## Results for crystals of space group P4/mmm: density of states near the Fermi level, mean nearest-neighbour distance, degree of spin polarisation near the Fermi level and maximum atomic spin moment

The density of states near the Fermi level, mean nearest-neighbour distance, degree of spin polarisation near the Fermi level and maximum atomic spin moment of 6 crystals of space group P4/mmm were computed at the PBEsol level with the unnamed plane-wave code. The table below collects the results.

```
crystal    DOS within 0.2 eV of the Fermi level (states/eV per atom)  mean nearest-neighbour distance (Å)  degree of spin polarisation (%)  max. spin moment of an atom (μB)
Al4CoNi3                                                         0.5                               2.4670                                9                               0.5
Mn3Co2Ni                                                         0.9                               2.4486                               53                               3.1
SrTiBi2O6                                                        0.4                               2.3061                               58                               1.8
Fe3Pt                                                            0.9                               2.4830                               58                               2.8
La2ScFeO6                                                        0.4                               2.0760                               78                               1.9
Ca2Cr2O5                                                         0.6                               2.0360                               86                               2.2
```

The calculated mean nearest-neighbour distance was largest for Fe3Pt (2.4830 Å) and smallest for Ca2Cr2O5 (2.0360 Å). A larger mean nearest-neighbour distance generally went together with a lower degree of spin polarisation near the Fermi level. Fe3Pt was an exception when compared with Mn3Co2Ni. Its mean nearest-neighbour distance was larger, 2.4830 Å against 2.4486 Å, and yet its degree of spin polarisation near the Fermi level was higher, 58 % against 53 %. Al4CoNi3 and Fe3Pt had nearly the same mean nearest-neighbour distance (2.4670 Å and 2.4830 Å), but their degree of spin polarisation near the Fermi level differed clearly (9 % against 58 %).